Elemental crystals: Fermi velocity and density of states near the Fermi level

The table below lists the Fermi velocity and density of states near the Fermi level of 7 elemental crystals, calculated with revPBE in FLEUR MaX-R8.1. The crystal structures had been relaxed with PBEsol before these calculations were carried out.

| crystal | structure | mean Fermi velocity (×10⁵ m/s) | DOS within 0.2 eV of the Fermi level (states/eV per atom) |
|---|---|---|---|
| Au | bcc | 14.18 | 0.279 |
| Cu | fcc | 10.89 | 0.298 |
| Pd | bcc | 4.89 | 1.242 |
| Ba | bcc | 4.04 | 1.238 |
| Pd | fcc | 2.93 | 2.118 |
| Pd | hcp | 2.32 | 2.284 |
| Pr | fcc | 1.51 | 6.014 |

If the crystals are compared in pairs, the one with the higher density of states near the Fermi level usually has the lower Fermi velocity. Compare Pd (bcc) with Ba: Pd (bcc) has the higher density of states near the Fermi level (1.242 states/eV per atom against 1.238 states/eV per atom) but the higher Fermi velocity (4.89 ×10⁵ m/s against 4.04 ×10⁵ m/s). Of the crystals in the table, 3 have the bcc structure. Their mean density of states near the Fermi level is 0.920 states/eV per atom, whereas that of the rest is 2.679 states/eV per atom.